For 9 point defects in crystals that contain zirconium, the maximum gap near the Fermi level and maximum atomic spin moment were calculated with PBEsol using VASP 6.6.1, and the results are given in the table.

\begin{tabular}{lrrrr}
\hline
crystal & crystal structure & defect & max. gap near the Fermi level (eV) & max. spin moment of an atom (μB) \\
\hline
ZrHfN2Cl2 & – & Se-doped, sheet, cell of 24 atoms & 1.65 & 0.31 \\
Zr3HfO8 & Amm2 & Li interstitial, cell of 25 atoms & 3.72 & 0.14 \\
Li4ZrO4 & Cmcm & 12.5\% N & 3.00 & 0.53 \\
ZrHfO4 & P-4m2 & 12.5\% Bi & 2.95 & 0.18 \\
Mg4ZrTiO8 & C2/m & Mg vacancy (6-fold site), cell of 27 atoms & 2.12 & 0.44 \\
Zr2WMoO10 & Cm & 5\% N & 0.50 & 0.40 \\
ZrTiPb2O6 & Amm2 & 8.33\% N & 1.69 & 0.45 \\
Zr3GeO8 & I-42m & Lu-doped, cell of 24 atoms & 3.97 & 0.09 \\
ZrHfGe2O8 & I-4 & P-doped, cell of 24 atoms & 1.10 & 0.13 \\
\hline
\end{tabular}

A clear correlation between maximum gap near the Fermi level and maximum atomic spin moment is not found in the present data. Nearly matching maximum gaps near the Fermi level (3.00 eV and 2.95 eV) are found for Li4ZrO4 with 12.5% N and ZrHfO4 with 12.5% Bi, yet their maximum atomic spin moments of 0.53 μB and 0.18 μB are clearly distinct. The maximum gap near the Fermi level is largest for Lu-doped Zr3GeO8 (3.97 eV) and smallest for Zr2WMoO10 with 5% N (0.50 eV).